These are calculated values, not measured ones: Debye temperature and volume per atom for 7 crystals that contain zirconium, computed with WC using SIESTA.

```
crystal       structure  elastic Debye temperature (K)  volume per atom (Å³)
ZrO2           P4_2/nmc                            557                 11.15
ZrRuTe     half-Heusler                            334                 20.77
Zr2N2O           I4/mmm                            377                 17.69
ZrAs          rock salt                            383                 19.91
ZrTaC2           P4/mmm                            650                 11.81
Sr2ZrPbO6        P4/mmm                            469                 14.77
Li2ZrF6           P-31m                            482                 11.18
```

The Debye temperature ranges from 334 K for ZrRuTe up to 650 K for ZrTaC2. There is a tendency for the Debye temperature to be lower where the volume per atom is larger. Compare ZrAs with Zr2N2O: at 19.91 Å³ against 17.69 Å³, the volume per atom of ZrAs is larger, while its Debye temperature of 383 K is higher than the 377 K of Zr2N2O.